### Calculated density of states near the Fermi level and formation energy of crystals that contain rhenium

Calculations with PBE in CP2K supply the density of states near the Fermi level and formation energy of the 13 crystals that contain rhenium shown below. The column of mean atomic mass is derived from the chemical formulae rather than from the calculations.

| crystal | mean atomic mass (u) | DOS within 0.2 eV of the Fermi level (states/eV per atom) | formation energy (eV/atom) |
|---|---|---|---|
| Re2Pb (I4/mmm) | 193 | 0.697 | 0.662 |
| LaReBiSb (I4/mmm) | 164 | 0.875 | 0.011 |
| TaNbRe2 (P2/m) | 162 | 0.542 | −0.180 |
| ReMo (Cmm2) | 141 | 0.900 | 0.124 |
| ReMo (CsCl type) | 141 | 0.964 | 0.110 |
| AlRe2 (I4/mmm) | 133 | 0.464 | −0.232 |
| Re3Sb2S3 (P-62m) | 112 | 0.641 | 0.467 |
| ZnAlRe2Mo2 (Cm) | 109 | 0.568 | −0.031 |
| ReMoTe2C2 (P2/m) | 94 | 0.490 | 0.787 |
| TiReSi (P-62m) | 87 | 0.249 | −0.716 |
| Ba2HfReO6 (P4/mmm) | 74 | 0.262 | −2.708 |
| ReB2 (P6_3/mmc) | 69 | 0.220 | −0.445 |
| ReMoC2S2 (P2/m) | 62 | 0.393 | 0.488 |

The density of states near the Fermi level ranges from 0.220 states/eV per atom for ReB2 to 0.964 states/eV per atom for ReMo (CsCl type). A tendency is apparent: the mean atomic mass is mostly higher in those crystals where the density of states near the Fermi level is higher. Compare ReMo (CsCl type) and Re2Pb: the density of states near the Fermi level is higher for ReMo (CsCl type) (0.964 states/eV per atom against 0.697 states/eV per atom), whereas the mean atomic mass of ReMo (CsCl type) is lower (141 u against 193 u). This does not follow the tendency.

The present calculations say nothing about whether each of these crystals can be made, and a number of them remain hypothetical.